Take 16 crystals of space group Cmcm. Their densities of states near the Fermi level were worked out with PBE in SIESTA, and that is what the table shows. The crystal structures were relaxed beforehand with PBEsol, and these calculations start from those structures. We didn't calculate the mean atomic mass. You can read it off the chemical formula.

```
crystal  DOS within 0.2 eV of the Fermi level (states/eV per atom)  mean atomic mass (u)
LaAu                                                         0.712                167.94
Ni2AuSn                                                      0.540                108.27
Zn2PdPt                                                      0.188                108.06
WC                                                           0.420                 97.93
WB                                                           0.391                 97.33
HfTiSi                                                       1.228                 84.81
Ti2Pd3                                                       0.822                 83.00
ZrGe2                                                        0.243                 78.83
HfSi2                                                        0.225                 78.22
Co                                                           1.046                 58.93
Mn3Ga                                                        0.880                 58.63
CaIrO3                                                       0.674                 56.06
ZrSi2                                                        0.218                 49.13
ScSi                                                         0.514                 36.52
NiB                                                          0.284                 34.75
TiSi2                                                        0.260                 34.68
```

Of all the crystals here, the density of states near the Fermi level is highest for HfTiSi (1.228 states/eV per atom) and lowest for Zn2PdPt (0.188 states/eV per atom). In this table the density of states near the Fermi level and the mean atomic mass don't show any clear relation to each other. The mean density of states near the Fermi level is 0.770 states/eV per atom for the 3 crystals that contain titanium and 0.487 states/eV per atom for all the rest. Take TiSi2 0.260 states/eV per atom, ZrSi2 0.218 states/eV per atom, HfSi2 0.225 states/eV per atom: only one element changes, down its group, but the density of states near the Fermi level neither climbs nor drops all the way through.